## Table of band gap, ionisation energy and electron affinity for films that contain phosphorus

The values of band gap, ionisation energy and electron affinity shown here for 10 films that contain phosphorus come from RPBE calculations carried out in SIESTA. Structures were not relaxed in these runs but taken from a prior relaxation with PBE.

```
crystal           crystal structure    film  band gap (eV)  ionisation energy (eV)  electron affinity (eV)
GaAlP2(11-20)                   R3m   7.8 Å          1.421                   5.428                    4.01
Al5As4P(100)                   Imm2   8.0 Å          1.301                   5.217                    3.92
Ga2AsP(11-20)                   R3m   8.0 Å          1.287                   4.970                    3.68
Ga2In3As2P3(100)               Imm2   8.3 Å          1.247                   4.884                    3.64
In5As2P2N(11-20)                R3m   8.3 Å          0.858                   4.940                    4.08
La2ZnP2Te(11-20)              P-6m2   6.9 Å          0.777                   3.740                    2.96
AlGaPN(11-20)                  P3m1   8.9 Å          0.695                   4.937                    4.24
BP(10-10)                  wurtzite  16.6 Å          0.550                   4.849                    4.30
AlGa4P5(100)                  I-4m2   5.8 Å          0.548                   5.260                    4.71
AlB2P3(11-20)                  P3m1   8.5 Å          0.514                   4.972                    4.46
```

There is a general tendency here: where the electron affinity is larger, the band gap is usually smaller. This does not hold for GaAlP2(11-20) and La2ZnP2Te(11-20). The electron affinity of GaAlP2(11-20) is larger (4.01 eV against 2.96 eV), but its band gap of 1.421 eV is larger than the 0.777 eV of La2ZnP2Te(11-20). The electron affinity is largest for AlGa4P5(100) and smallest for La2ZnP2Te(11-20), at 4.71 eV and 2.96 eV respectively.